The table lists the minimum direct gaps of 10 crystals that contain germanium, which we calculate with r2SCAN+rVV10 in VASP 6.6.1. We relax the crystal structures with r2SCAN+D3(BJ) before these calculations. We add the mean atomic mass from the formula. It is not a result of the calculations.

```
crystal          mean atomic mass (u)  minimum direct gap (eV)
GeSnBi4Te8 (Cm)                146.29                     0.27
TiGeTe6 (C2/m)                 110.76                     0.49
GeSnSe4 (P-3m1)                 84.54                     0.68
GeSeS (P2/m)                    61.22                     0.41
ZnGeCl6 (C2)                    43.84                     2.93
In2Ge4O11 (P-1)                 40.95                     1.65
SiGeS4 (I4_1/a)                 38.16                     1.75
Ga2Ge4O11 (P-1)                 35.64                     2.58
GeF4 (C2/c)                     29.72                     6.46
SiGeO4 (I4_1/a)                 27.45                     4.42
```

In most cases, a larger minimum direct gap goes with a lower mean atomic mass. ZnGeCl6 and SiGeS4 go against this tendency. The minimum direct gap of ZnGeCl6 is larger (2.93 eV against 1.75 eV), yet its mean atomic mass is higher (43.84 u against 38.16 u). Of all entries, GeF4 shows the largest minimum direct gap (6.46 eV) and GeSnBi4Te8 the smallest minimum direct gap (0.27 eV).